### Gap between filled and empty levels and maximum atomic spin moment for a set of point defects in crystals that contain zirconium

Below are the gap between filled and empty levels and maximum atomic spin moment of 8 point defects in crystals that contain zirconium. They come from revPBE calculations in SIESTA. We used structures relaxed with PBEsol.

| crystal | crystal structure | defect | gap between filled and empty levels (eV) | max. spin moment of an atom (μB) |
|---|---|---|---|---|
| BaZrO3 | I4/mcm | 8.33% N | 0.000 | 0.74 |
| ZrHfO4 | P-4m2 | Hf vacancy, cell of 23 atoms | 0.261 | 0.66 |
| ZrHf2TiO8 | Pm | Ta-doped, cell of 24 atoms | 0.000 | 0.52 |
| ZrHfSiGeO8 | I-4 | Hf vacancy, cell of 47 atoms | 0.016 | 0.49 |
| ZrHfPb2O6 | R3m | H interstitial, cell of 31 atoms | 0.248 | 0.32 |
| ZrHf3O8 | Pmm2 | Bi-doped, cell of 24 atoms | 0.064 | 0.17 |
| ZrTiO4 | I-4m2 | Bi-doped, cell of 30 atoms | 0.155 | 0.16 |
| Zr3HfO8 | Amm2 | La-doped, cell of 24 atoms | 0.000 | 0.12 |

Here, knowing the maximum atomic spin moment says little about the gap between filled and empty levels. For maximum atomic spin moment, BaZrO3 with 8.33% N stands at the top with 0.74 μB. La-doped Zr3HfO8 stands at the bottom with 0.12 μB.